**Minimum optical phonon frequency, elastic constant C33 and mean nearest-neighbour distance of crystals of three elements**

These are calculated values, not measured ones: minimum optical phonon frequency, elastic constant C33 and mean nearest-neighbour distance for 6 crystals of three elements, computed with PET-OMat-S+D3(BJ) using UPET.

| crystal | structure | min. optical phonon at Γ (cm⁻¹) | C33 (GPa) | mean nearest-neighbour distance (Å) |
|---|---|---|---|---|
| K3HI2 | P4/mmm | −83 | 16 | 3.09 |
| BiSbI6 | R3 | 35 | 18 | 3.04 |
| Mg5Te4Se | I-4 | 55 | 47 | 2.68 |
| HfSeS | P3m1 | 100 | 50 | 2.58 |
| MoTeS | R3m | 159 | 96 | 2.52 |
| LuVS4 | I4_1/amd | −47 | 127 | 2.23 |

The extremes of the mean nearest-neighbour distance are K3HI2 at 3.09 Å and LuVS4 at 2.23 Å. Here the mean nearest-neighbour distance and the elastic constant C33 rank the crystals in strictly reversed order, from first to last. Read the negative values in the phonon table as imaginary frequencies. An imaginary frequency tells you the structure is not stable in this form.